Calculations with PBEsol in the unnamed code supplied the surface energy and mean nearest-neighbour distance shown for the 10 films that contain platinum in this table.

| crystal | crystal structure | film | surface energy (J/m²) | mean nearest-neighbour distance (Å) |
|---|---|---|---|---|
| BaZnGaPt(11-20) | R3m | 6.6 Å | 0.8 | 2.67 |
| HfPtSi(001) | Pnma | 11.2 Å | 2.6 | 2.54 |
| Cu4Pt(001) | Immm | 19.5 Å | 2.0 | 2.50 |
| NiPt5SiGe3(010) | Amm2 | 3.5 Å | 1.0 | 2.32 |
| Ti2Pt2SiGe(11-20) | R3m | 4.2 Å | 2.1 | 2.43 |
| PtTeSe(11-20) | P3m1 | 11.8 Å | 1.0 | 2.51 |
| CoPtSi2(100) | Pmn2_1 | 8.6 Å | 2.2 | 2.27 |
| BaPt4Si4(001) | I4/m | 4.6 Å | 1.1 | 2.49 |
| CaGaPt(010) | Pnma | 8.8 Å | 1.1 | 2.65 |
| PtRu3(100) | Imm2 | 8.1 Å | 3.3 | 2.58 |

Whatever the surface energy, the mean nearest-neighbour distance varies without any evident dependence on it in this set. No crystal here exceeds PtRu3(100) in surface energy, and none falls below BaZnGaPt(11-20), whose value of 0.8 J/m² compares with 3.3 J/m² for PtRu3(100).